Here are 11 crystals of space group I-4m2 with their formation energies. The values come from PBEsol calculations run in GPAW. Mean atomic mass is listed for reference. It follows from the formula.

| crystal | mean atomic mass (u) | formation energy (eV/atom) |
|---|---|---|
| NbInSi2O8 | 32.66 | -2.4827 |
| CsScF4 | 42.31 | -3.4498 |
| InB2AsP2 | 45.55 | 0.0290 |
| ZrSO | 46.43 | -1.9836 |
| LiCuAgS2 | 48.50 | -0.2589 |
| InGeSbS4 | 62.49 | -0.3164 |
| CoNi2Pd3Si3 | 64.43 | -0.1625 |
| YSnSbS4 | 65.37 | -0.9136 |
| ZrHfCN | 73.93 | -1.5104 |
| Cd3TeS2 | 88.16 | -0.5239 |
| Hf4CN | 123.33 | -0.9954 |

InB2AsP2 has the highest formation energy in the table at 0.0290 eV/atom, and CsScF4 the lowest at -3.4498 eV/atom. I don't see any clear relation between mean atomic mass and formation energy in this table. The mean atomic mass hardly differs between InB2AsP2 (45.55 u) and ZrSO (46.43 u), yet the formation energy does: 0.0290 eV/atom against -1.9836 eV/atom.